**Results for crystals of space group R-3 that contain oxygen: minimum direct gap, birefringence and electronic permittivity**

Each of the 7 crystals of space group R-3 that contain oxygen in the table has its minimum direct gap, birefringence and electronic permittivity listed, as calculated with LDA in VASP. These calculations start from structures that had already been relaxed with r2SCAN.

```
crystal  minimum direct gap (eV)  birefringence, extraordinary less ordinary index  electronic relative permittivity
CaGeO3                       4.3                                             −0.06                               3.8
HfZnO3                       4.2                                             −0.13                               4.7
CaTiO3                       3.6                                             −0.25                               4.8
CaSnO3                       3.4                                             −0.08                               3.8
ZnGeO3                       2.7                                             −0.03                               4.3
CaPbO3                       1.8                                             −0.17                               4.8
ZnSnO3                       1.6                                             −0.06                               4.7
```

For the birefringence, the two ends of the table are CaTiO3 at -0.25 and ZnGeO3 at -0.03. In most pairs, the crystal with the higher electronic permittivity has the lower birefringence. An exception appears with ZnGeO3 (electronic permittivity 4.3, birefringence -0.03) and CaGeO3 (electronic permittivity 3.8, birefringence -0.06): the crystal with the higher electronic permittivity, ZnGeO3, has the higher birefringence. Of the crystals in the table, 4 contain calcium. Their mean birefringence is -0.14, and that of the others is -0.07.